## Computed Debye temperature, longitudinal speed of sound, Young's modulus and lattice parameter a of crystals with the cubic perovskite structure

This table holds calculated values, not measured ones: the Debye temperature, longitudinal speed of sound, Young's modulus and lattice parameter a of 9 crystals with the cubic perovskite structure, obtained with PET-OMat-S in UPET.

```
crystal  elastic Debye temperature (K)  longitudinal speed of sound (km/s)  Young's modulus (GPa)  a (Å)
KSnF3                              249                                 4.3                  38.41  4.727
CsMgF3                             375                                 4.9                  92.25  4.254
KZnF3                              402                                 5.5                  84.35  4.130
SnPbO3                             411                                 5.3                 200.58  4.127
PbZrO3                             427                                 5.7                 199.95  4.187
TaAgO3                             439                                 6.0                 218.83  3.997
BaZrO3                             519                                 6.7                 227.55  4.235
YCoO3                              591                                 6.9                 240.21  3.724
CaTiO3                             747                                 9.0                 254.11  3.888
```

Of all the crystals here, KSnF3 has the largest lattice parameter a (4.727 Å), while YCoO3 has the smallest (3.724 Å). Crystals with a higher Debye temperature mostly have a smaller lattice parameter a. BaZrO3 and SnPbO3 go against this: with 519 K against 411 K, BaZrO3 has the higher Debye temperature, while its lattice parameter a (4.235 Å) is larger than that of SnPbO3 (4.127 Å). The 6 crystals that contain oxygen have a mean lattice parameter a of 4.026 Å, the others one of 4.370 Å.